**Results for crystals of two elements: transverse speed of sound, elastic constant C12 and mean nearest-neighbour distance**

This table contains transverse speed of sound, elastic constant C12 and mean nearest-neighbour distance of 10 crystals of two elements, computed at the r2SCAN level with VASP.

<table>
<tr><th>crystal</th><th>structure</th><th>transverse speed of sound (km/s)</th><th>C12 (GPa)</th><th>mean nearest-neighbour distance (Å)</th></tr>
<tr><td>FeSi</td><td>P2_13</td><td>5.068</td><td>144</td><td>2.2567</td></tr>
<tr><td>FeCo</td><td>CsCl type</td><td>3.737</td><td>145</td><td>2.4574</td></tr>
<tr><td>RuSi</td><td>P2_13</td><td>3.698</td><td>173</td><td>2.3802</td></tr>
<tr><td>Si2Sn</td><td>P3m1</td><td>3.515</td><td>39</td><td>2.4668</td></tr>
<tr><td>FeNi3</td><td>Cu3Au type</td><td>3.425</td><td>168</td><td>2.4842</td></tr>
<tr><td>TaS4</td><td>P4/mcc</td><td>3.265</td><td>42</td><td>2.2479</td></tr>
<tr><td>Ni3Ge</td><td>Cu3Au type</td><td>3.202</td><td>167</td><td>2.5006</td></tr>
<tr><td>V2W</td><td>cubic Laves</td><td>2.984</td><td>178</td><td>2.6054</td></tr>
<tr><td>SrIn2</td><td>P6/mmm</td><td>1.784</td><td>22</td><td>3.1077</td></tr>
<tr><td>CoSn</td><td>CsCl type</td><td>1.275</td><td>97</td><td>2.7161</td></tr>
</table>

Crystals with a larger mean nearest-neighbour distance mostly have a lower transverse speed of sound. Not all crystals follow this pattern. For FeCo, the mean nearest-neighbour distance is 2.4574 Å and thus larger than the 2.2479 Å of TaS4, while the transverse speed of sound of FeCo (3.737 km/s) is higher than that of TaS4 (3.265 km/s). SrIn2 shows the largest mean nearest-neighbour distance of the table and TaS4 the smallest.